### Gap between filled and empty levels and outward shift of the neighbours of point defects in crystals that contain hafnium

This table contains calculated values of gap between filled and empty levels and outward shift of the neighbours for 11 point defects in crystals that contain hafnium. The calculations used PBEsol and were carried out in VASP.

| crystal | crystal structure | defect | gap between filled and empty levels (eV) | mean outward shift of neighbours (Å) |
|---|---|---|---|---|
| HfSnS4 | Imma | Sn-on-Hf antisite, cell of 24 atoms | 0.43 | 0.03 |
| Zr2HfSiO8 | I-4 | Si-on-Zr antisite (4-fold site), cell of 24 atoms | 4.03 | −0.33 |
| HfNiGe | I-4m2 | Ge-on-Hf antisite, +2% biaxial strain in the (001) plane, cell of 24 atoms | 0.03 | −0.02 |
| ZrHf3O8 | P2/m | Hf vacancy (site 2 of 2), cell of 23 atoms | 0.00 | 0.19 |
| Sr2HfO4 | P4_2/ncm | Hf-on-Sr antisite, cell of 28 atoms | 0.29 | −0.27 |
| HfO2 | P4_2/mnm | Hf vacancy, cell of 23 atoms | 0.00 | 0.17 |
| ZrHf2TiO8 | I-42m | Zr-on-Hf antisite, cell of 24 atoms | 3.36 | 0.01 |
| HfPtSi | Pnma | Pt-on-Si antisite, cell of 24 atoms | 0.00 | 0.04 |
| Zr3HfO8 | I-42m | Hf-on-Zr antisite (site 2 of 2), cell of 24 atoms | 4.14 | −0.02 |
| Zr2HfTiO8 | P-42m | Zr vacancy, cell of 23 atoms | 0.00 | 0.20 |
| Zr3HfSi4S4 | I4mm | Si vacancy, cell of 23 atoms | 0.00 | 0.00 |

The 6 crystals that contain zirconium have a mean gap between filled and empty levels of 1.92 eV. The others have a mean of 0.15 eV. On the whole, gap between filled and empty levels decreases as outward shift of the neighbours increases. Entries with a larger outward shift of the neighbours mostly show a smaller gap between filled and empty levels. The Zr-on-Hf antisite in ZrHf2TiO8 and the Ge-on-Hf antisite in HfNiGe deviate from this tendency. The Zr-on-Hf antisite in ZrHf2TiO8 has the larger outward shift of the neighbours of the two (0.01 Å against −0.02 Å), yet its gap between filled and empty levels is larger than that of the Ge-on-Hf antisite in HfNiGe (3.36 eV against 0.03 eV).